## Computed distance to the site's neighbours, substitution energy and change in volume per atom across copper-doped crystals

Set: 13 copper-doped crystals. Quantities: distance to the site's neighbours, substitution energy and change in volume per atom. Source: MACE-MPA-0+D3(BJ) calculations in MACE 0.3.16.

```
crystal     crystal structure                                                                defect  mean distance to neighbours (Å)  substitution energy (eV)  change in volume (%)
SrTiO3       cubic perovskite                                            Cu-doped, cell of 35 atoms                             1.96                     9.513                 −0.56
MgZnO2                  P-4m2                                            Cu-doped, cell of 32 atoms                             2.01                     4.912                  0.29
MoSe2                P6_3/mmc                                            Cu-doped, cell of 24 atoms                             2.51                     3.655                  0.42
SnS2                   P6_3mc                                            Cu-doped, cell of 24 atoms                             2.42                     2.700                 −2.62
MgZn2O3                    R3                                            Cu-doped, cell of 24 atoms                             2.01                     2.416                 −0.16
ZnO               zinc blende                                            Cu-doped, cell of 32 atoms                             2.00                     2.415                 −0.08
GaSe                    P-6m2                                            Cu-doped, cell of 32 atoms                             2.37                     1.615                  0.03
ZnS               zinc blende                                            Cu-doped, cell of 32 atoms                             2.29                     1.546                 −0.46
MgZnCd2Te4                I-4                                            Cu-doped, cell of 32 atoms                             2.62                     0.939                 −1.17
TiNiSn                  I-4m2  Cu-doped, +0.75% biaxial strain in the (001) plane, cell of 24 atoms                             2.59                     0.911                  0.35
ZnBe3SeO3                  Pm                                            Cu-doped, cell of 32 atoms                             2.15                     0.779                 −0.02
NaCdSb                   Pnma                                            Cu-doped, cell of 24 atoms                             2.70                     0.510                 −2.82
Y2NiPdBi2                 R3m                                            Cu-doped, cell of 24 atoms                             2.84                     0.509                  0.41
```

- In most cases, where the substitution energy is higher, the distance to the site's neighbours is smaller.
- Not all pairs follow the trend. Cu-doped MoSe2 has a higher substitution energy than Cu-doped ZnBe3SeO3 (3.655 eV vs. 0.779 eV). Its distance to the site's neighbours is larger, though: 2.51 Å vs. 2.15 Å.
- The same break in the trend appears for Cu-doped SnS2 and Cu-doped ZnO. The substitution energy of Cu-doped SnS2 (2.700 eV) is higher than that of Cu-doped ZnO (2.415 eV). Even so, the distance to the site's neighbours of Cu-doped SnS2 (2.42 Å) is larger than that of Cu-doped ZnO (2.00 Å).
- The substitution energy spans from 0.509 eV for Cu-doped Y2NiPdBi2 to 9.513 eV for Cu-doped SrTiO3.
- Mean substitution energy: 4.007 eV for the 5 crystals that contain oxygen, 1.548 eV for the others.